The table brings together 6 crystals of two elements and their volume per atom, density of states near the Fermi level, refractive index at 193 nm and density, every figure the result of a calculation with r2SCAN+rVV10, run in VASP.

| crystal | volume per atom (Å³) | DOS within 0.2 eV of the Fermi level (states/eV per atom) | refractive index at 193 nm | density (g/cm³) |
|---|---|---|---|---|
| Se2C (CdI2 type) | 16.8 | 0.56 | 0.739 | 5.6 |
| Se2C (P6_3/mmc) | 16.5 | 0.59 | 0.820 | 5.7 |
| VPt (CsCl type) | 15.0 | 1.25 | 1.414 | 13.6 |
| TaPt (CsCl type) | 16.8 | 1.30 | 2.379 | 18.6 |
| NbPt (CsCl type) | 16.8 | 1.44 | 1.705 | 14.2 |
| TiIr (CsCl type) | 14.9 | 1.70 | 1.067 | 13.4 |

Every crystal holds the same place in the ranking by density as in the ranking by refractive index at 193 nm. Where only one element changes, going down a group of the periodic table, the refractive index at 193 nm climbs each time (VPt 1.414, NbPt 1.705, TaPt 2.379).